Below are 8 crystals of space group Pm. Their formation energy and bulk modulus were computed at the PET-MAD-S 1.6 level with UPET.

| crystal | formation energy (eV/atom) | bulk modulus (GPa) |
|---|---|---|
| ZrHf3SiCN2 | −1.20 | 195.48 |
| Pd6Pt2Si7Ge | −0.55 | 153.03 |
| HfSiGe3SnN8 | −0.46 | 138.94 |
| Si5Ge6Sn | 0.04 | 73.08 |
| CuAg5Bi2 | 0.13 | 72.49 |
| Si11Sn5 | 0.18 | 67.02 |
| NaScAl4 | −0.02 | 61.66 |
| SiGePb4C2 | 1.02 | 54.54 |

There is a general trend between the formation energy and the bulk modulus. It is not strict, but a higher formation energy mostly means a lower bulk modulus. An example against the trend is CuAg5Bi2 compared with NaScAl4. With 0.13 eV/atom against −0.02 eV/atom, CuAg5Bi2 has the higher formation energy. Its bulk modulus, however, is higher: 72.49 GPa against 61.66 GPa. Look at the column for the formation energy. Its largest entry, 1.02 eV/atom, is that of SiGePb4C2. Its smallest entry, −1.20 eV/atom, is that of ZrHf3SiCN2.